For 11 point defects in crystals that contain nickel, the maximum atomic spin moment and density of states near the Fermi level listed here were calculated with r2SCAN, using Quantum ESPRESSO. All structures had first been relaxed with PBEsol.

| crystal | crystal structure | defect | max. spin moment of an atom (μB) | DOS within 0.4 eV of the Fermi level (states/eV per atom) |
|---|---|---|---|---|
| Ni2Pt | P-3m1 | 25% Al | 0.9 | 0.913 |
| NiRu2 | P-3m1 | 25% Co | 2.0 | 1.153 |
| CoNiPt | P3m1 | 25% Cu | 2.1 | 0.889 |
| NiPd | R-3m | 25% Co | 2.3 | 1.136 |
| AlNi | CsCl type | 6.25% Cr | 3.1 | 0.431 |
| FeNi3 | Cu3Au type | Fe-on-Ni antisite, cell of 32 atoms | 3.3 | 0.549 |
| FeCoNiPd | Pmmm | 25% Cu | 3.3 | 0.493 |
| Fe2Ni5Pt | Cmmm | 25% Ru | 3.4 | 0.631 |
| MnFe2Ni9 | P4/mmm | 11.1% Li | 3.7 | 0.487 |
| CoNiPd | P3m1 | 25% Mn | 3.8 | 0.882 |
| MnNi | CsCl type | 25% Pt | 3.9 | 0.406 |

With 1.153 states/eV per atom, NiRu2 with 25% Co has the highest density of states near the Fermi level in the table, and MnNi with 25% Pt has the lowest, at 0.406 states/eV per atom. A larger maximum atomic spin moment is, for the most part, accompanied by a lower density of states near the Fermi level. An exception appears with CoNiPd with 25% Mn and AlNi with 6.25% Cr. Although CoNiPd with 25% Mn has the larger maximum atomic spin moment (3.8 μB against 3.1 μB), its density of states near the Fermi level of 0.882 states/eV per atom is higher than the 0.431 states/eV per atom of AlNi with 6.25% Cr. For the 4 crystals that contain iron, the density of states near the Fermi level averages 0.540 states/eV per atom, whereas the other crystals average 0.830 states/eV per atom.